Bulk modulus, longitudinal speed of sound and Poisson's ratio across crystals that contain tellurium, calculated values

The bulk modulus, longitudinal speed of sound and Poisson's ratio of 19 crystals that contain tellurium are tabulated below. I obtained them from calculations with Stillinger-Weber, carried out in LAMMPS.

| crystal | structure | bulk modulus (GPa) | longitudinal speed of sound (km/s) | Poisson's ratio |
|---|---|---|---|---|
| Hg7Te5Se2 | Cm | 44.7 | 2.828 | 0.346 |
| Hg8Te6SeS | Amm2 | 45.9 | 2.871 | 0.347 |
| CdHg2Te3 | P3m1 | 42.4 | 2.951 | 0.331 |
| ZnHg3Te4 | P-43m | 44.9 | 2.953 | 0.342 |
| ZnCd3Hg4Te8 | Cm | 43.9 | 3.094 | 0.326 |
| ZnHg3Te2Se2 | Cm | 50.5 | 3.122 | 0.341 |
| Zn3CdHgTe5 | Cc | 48.4 | 3.425 | 0.328 |
| Zn3HgTe4 | Cm | 52.7 | 3.527 | 0.333 |
| Zn3HgTe4 | P-43m | 53.0 | 3.532 | 0.335 |
| Zn2Cd2Te3Se | R3m | 49.7 | 3.714 | 0.311 |
| Cd5TeSe4 | I-4m2 | 50.4 | 3.885 | 0.268 |
| Cd6TeSe3S2 | Pm | 53.6 | 4.153 | 0.256 |
| Zn3Cd2TeSe4 | Imm2 | 61.2 | 4.208 | 0.300 |
| Zn4Te3Se | Amm2 | 65.5 | 4.237 | 0.324 |
| Zn5CdTe3Se3 | Cm | 66.1 | 4.347 | 0.308 |
| Zn3TeSe2 | Imm2 | 74.6 | 4.695 | 0.307 |
| Zn4Cd2TeSe2S3 | Cm | 73.4 | 4.828 | 0.303 |
| Zn4TeSeS2 | Cm | 84.7 | 5.247 | 0.318 |
| Zn3Cd2TeS4 | R3m | 88.1 | 5.281 | 0.326 |

Poisson's ratio and longitudinal speed of sound broadly move in opposite directions. Most crystals with a higher Poisson's ratio have a lower longitudinal speed of sound. I find that Zn3Cd2TeS4 and Cd5TeSe4 break the tendency. Zn3Cd2TeS4 has the higher Poisson's ratio (0.326 to 0.268), while its longitudinal speed of sound, 5.281 km/s, is higher than that of Cd5TeSe4, 3.885 km/s.

Of all entries, Hg8Te6SeS shows the highest Poisson's ratio (0.347), while Cd6TeSe3S2 shows the lowest Poisson's ratio (0.256). Mean Poisson's ratio: 0.337 for the 9 crystals that contain mercury, 0.302 for the others. I compared ZnCd3Hg4Te8 and Zn4Te3Se: the Poisson's ratio is 0.326 for ZnCd3Hg4Te8 and 0.324 for Zn4Te3Se, nearly equal, while the longitudinal speed of sound is 3.094 km/s for ZnCd3Hg4Te8 and 4.237 km/s for Zn4Te3Se.

Some of these crystals exist only on paper, and calculations like these do not show which of them can be made.